The table below collects the mean nearest-neighbour distance and density for 16 crystals that contain tungsten, computed with PET-OMAD-S in UPET 0.3.1. The mean atomic mass column isn't a calculated result, since it simply follows from the formula.

| crystal | structure | mean nearest-neighbour distance (Å) | mean atomic mass (u) | density (g/cm³) |
|---|---|---|---|---|
| Ta5W | Cmmm | 2.78 | 181.4 | 17.420 |
| AuW3 | Fm-3m | 2.75 | 187.1 | 19.380 |
| Ti2W3 | Fmmm | 2.71 | 129.5 | 13.497 |
| RuW | P4/nmm | 2.69 | 142.5 | 16.191 |
| WMo4 | R-3m | 2.67 | 113.5 | 11.906 |
| ZrTaWMoSi8 | P2 | 2.55 | 64.7 | 7.566 |
| W4SiGe5 | Imm2 | 2.51 | 112.7 | 9.405 |
| W2Si | P-31m | 2.44 | 131.9 | 12.610 |
| HfWCN | P31m | 2.21 | 97.1 | 14.607 |
| Ta2W3N5 | P-6m2 | 2.19 | 98.3 | 15.827 |
| TaNbW2CN3 | P4mm | 2.15 | 86.9 | 13.882 |
| VWC2 | P4/mmm | 2.12 | 64.7 | 11.198 |
| La2WO6 | Ccce | 2.06 | 62.0 | 6.615 |
| WN | zinc blende | 2.00 | 98.9 | 13.297 |
| TaWSi2C4 | P3m1 | 1.95 | 58.6 | 8.207 |
| WMoO5 | I4mm | 1.87 | 51.4 | 4.886 |

As a rough rule in this table, a larger mean nearest-neighbour distance goes along with a higher mean atomic mass, with some exceptions. Take ZrTaWMoSi8 and WN, though. The mean nearest-neighbour distance of ZrTaWMoSi8 is larger, 2.55 Å to 2.00 Å, but its mean atomic mass, at 64.7 u, is lower than the 98.9 u of WN. Of all the crystals here, Ta5W gives the largest mean nearest-neighbour distance, 2.78 Å, and WMoO5 the smallest mean nearest-neighbour distance, 1.87 Å.